# Band gaps of crystals that contain germanium

I calculated the band gaps of 9 crystals that contain germanium with HSE06@PBE in GPAW, and the table below lists the results. The crystal structures had been relaxed with PBEsol before these calculations. I took the mean atomic mass from the formula, not from the calculations.

```
crystal           mean atomic mass (u)  band gap (eV)
GeSnO4 (I-4m2)                    42.6          3.029
Si3Ge2 (C2/m)                     45.9          1.020
MgCdGeSnO6 (R3)                   42.4          3.182
Si7Ge (Cm)                        33.7          0.909
NaGeNO (Pca2_1)                   31.4          4.370
Zr2HfGeO8 (Pmmm)                  46.8          3.198
SiGe5P8 (Cc)                      45.6          0.382
MgGeO2 (Cmc2_1)                   32.2          2.770
Ba3GeO5 (I4/mcm)                  62.7          4.594
```

The band gap runs from 0.382 eV for SiGe5P8 up to 4.594 eV for Ba3GeO5. Sorting by the band gap does not bring the mean atomic mass into any recognisable order. I split the table: the 6 crystals that contain oxygen average 3.524 eV in band gap, the remaining ones 0.770 eV.